### Crystals that contain aluminium and their density and volume per atom

For 11 crystals that contain aluminium, we compute the density and volume per atom with PBE, using VASP 6.6.1, and collect the results in the table below. Unlike the other columns, the mean atomic mass is not a calculated result but follows from the formula.

```
crystal  structure  mean atomic mass (u)  density (g/cm³)  volume per atom (Å³)
Al4H          R-3m                    22              1.7                 21.53
Ca2Al2O       P4mm                    30              1.9                 25.83
CaAlO         Immm                    28              2.1                 22.14
Al5P2        P-3m1                    28              2.5                 19.04
Al4Cu     P6_3/mmc                    34              3.6                 15.67
Al4Ni         I4/m                    33              3.8                 14.68
Al5Ru        P-6m2                    39              4.1                 15.93
AlBiO4      P6/mmm                    50              5.5                 15.04
Al4Ru3        R-3m                    59              6.5                 15.02
AlRu          R-3m                    64              7.5                 14.16
AlW           R-3m                   105             11.1                 15.77
```

Crystals with a larger volume per atom tend to have a lower density. The trend breaks for AlW and Al4Ni. Although the volume per atom of AlW is larger (15.77 Å³, compared with 14.68 Å³ for Al4Ni), the density of AlW is higher (11.1 g/cm³, compared with 3.8 g/cm³).

Although its atoms take up more room, AlW is denser than Al4Ni because its mean atomic mass is higher (105 u compared with 33 u). Density equals mean atomic mass over volume per atom, so this difference decides the result. With a volume per atom of 15.67 Å³ for Al4Cu and 15.77 Å³ for AlW, the two crystals are almost equal in this respect, yet the density is 3.6 g/cm³ for Al4Cu and 11.1 g/cm³ for AlW. Because PBE usually overestimates volumes slightly, the densities here are likely slightly too low.